We begin with a table of 11 carbon interstitials. It shows the defect formation energy and gap between filled and empty levels of each crystal, calculated in VASP 6.6.1 with PBEsol.

```
crystal  crystal structure                            defect  defect formation energy (eV)  gap between filled and empty levels (eV)
SiO2              P4_2/mnm  C interstitial, cell of 25 atoms                           9.3                                     2.140
SiC                 P6_3mc  C interstitial, cell of 33 atoms                           7.2                                     0.211
GeSiC2                 R3m  C interstitial, cell of 29 atoms                           5.8                                     0.000
MgCO3                 R-3c  C interstitial, cell of 31 atoms                           5.7                                     1.884
Si5C3                P-43m  C interstitial, cell of 33 atoms                           2.1                                     0.000
CrAsBr                 R3m  C interstitial, cell of 25 atoms                           1.9                                     0.000
TiSiC2                 R3m  C interstitial, cell of 29 atoms                           1.5                                     0.472
TiSi4C5                R3m  C interstitial, cell of 41 atoms                           1.5                                     0.598
VAlC2               P6_3mc  C interstitial, cell of 33 atoms                           1.3                                     0.000
TiC            zinc blende  C interstitial, cell of 55 atoms                           0.7                                     0.000
CsCN                  Amm2  C interstitial, cell of 37 atoms                           0.4                                     2.578
```

Knowing the gap between filled and empty levels of a crystal in this table does not allow a reliable guess at its defect formation energy.